### Crystals of two elements: degree of spin polarisation near the Fermi level and maximum atomic spin moment

Calculated values, LDA (VWN) in FLEUR MaX-R8.1: degree of spin polarisation near the Fermi level and maximum atomic spin moment for 11 crystals of two elements, one row per crystal. The crystal structures had been relaxed with rev-vdW-DF2 before these calculations. The mean atomic mass is fixed by the formula, so it is not part of the calculated results.

```
crystal  structure  mean atomic mass (u)  degree of spin polarisation (%)  max. spin moment of an atom (μB)
CrS2     CdI2 type                  38.7                               84                             2.151
MnS2          R-3m                  39.7                               10                             2.606
FeCl2     fluorite                  42.2                              100                             3.489
FeCl2        P-3m1                  42.2                              100                             3.492
FeCl2         R-3m                  42.2                              100                             3.491
FeCl2    CdI2 type                  42.2                              100                             3.492
FeBr2    CdI2 type                  71.9                              100                             3.451
VTe2      P6_3/mmc                 102.0                               26                             0.751
CrTe2        P-3m1                 102.4                               53                             2.593
FeI2     CdI2 type                 103.2                               98                             3.393
CoI2     CdI2 type                 104.2                               87                             0.869
```

I see a tendency for the maximum atomic spin moment to be larger where the degree of spin polarisation near the Fermi level is higher. Compare CoI2 and MnS2. The degree of spin polarisation near the Fermi level of CoI2 is higher (87 % against 10 %), and still its maximum atomic spin moment is smaller (0.869 μB against 2.606 μB).